### Table: gap between filled and empty levels and maximum atomic spin moment of point defects in crystals that contain lead

We look at 10 point defects in crystals that contain lead. Their gap between filled and empty levels and maximum atomic spin moment were calculated with PBE+D3(BJ). The code was GPAW.

```
crystal     crystal structure                                               defect  gap between filled and empty levels (eV)  max. spin moment of an atom (μB)
PbF4                   I4/mmm            F vacancy (1-fold site), cell of 24 atoms                                      0.00                              0.22
TiPb2S6                 P-3m1                                              4.17% N                                      0.00                              0.21
PbBi4Te7                P-3m1    Pb-on-Te antisite (site 4 of 4), cell of 36 atoms                                      0.00                              0.16
SnPbO2                 P4/nmm     6.25% N, +1.6% biaxial strain in the (001) plane                                      0.00                              0.11
SnPb2I4Br2               P3m1  Pb vacancy (next to 3 Br and 3 I), cell of 35 atoms                                      0.00                              0.16
PbI2                   P6_3mc            I vacancy (site 3 of 4), cell of 35 atoms                                      0.05                              0.06
CdPbI4                   P3m1            I vacancy (site 1 of 4), cell of 23 atoms                                      0.19                              0.10
ZnPb3O4                  P4mm                                             8.33% In                                      0.26                              0.17
MgPbI4                  P-3m1           I vacancy (next to 3 Pb), cell of 23 atoms                                      0.28                              0.11
MgPb3I8                  P2/m                     H interstitial, cell of 25 atoms                                      0.63                              0.17
```

5 crystals here contain iodine. Their mean gap between filled and empty levels is 0.23 eV. For the others, it is 0.05 eV. Gap between filled and empty levels does not tell us much about maximum atomic spin moment here. There is no clear pattern.